# Crystals of space group P3m1: mean nearest-neighbour distance, density and band gap

GPAW 26.7.0 calculations with PW91 supplied the mean nearest-neighbour distance, density and band gap of the 7 crystals of space group P3m1 tabulated below. Unlike the other columns, the mean atomic mass requires no calculation beyond the formula.

| crystal | mean nearest-neighbour distance (Å) | density (g/cm³) | band gap (eV) | mean atomic mass (u) |
|---|---|---|---|---|
| Cd4TeSeS2 | 2.6128 | 5.147 | 0.0 | 90 |
| In2AsP | 2.6043 | 5.008 | 0.0 | 84 |
| Mg3HgSeS3 | 2.5055 | 3.749 | 0.8 | 56 |
| AlGa2As3 | 2.4865 | 4.557 | 0.5 | 65 |
| Mn2SeS | 2.4653 | 3.812 | 0.0 | 55 |
| AlGa2P3 | 2.3896 | 3.399 | 1.7 | 43 |
| AlGa2N3 | 1.9428 | 4.959 | 2.1 | 35 |

In this set the mean nearest-neighbour distance is largest for Cd4TeSeS2 (2.6128 Å) and smallest for AlGa2N3 (1.9428 Å). A higher mean atomic mass goes, on the whole, with a larger mean nearest-neighbour distance. AlGa2As3 runs against this tendency: its mean atomic mass of 65 u is higher than that of Mg3HgSeS3 (56 u), yet its mean nearest-neighbour distance, 2.4865 Å, is smaller than the 2.5055 Å of Mg3HgSeS3.

Volumes from PW91 are usually slightly larger than measured ones, which makes the densities slightly too low.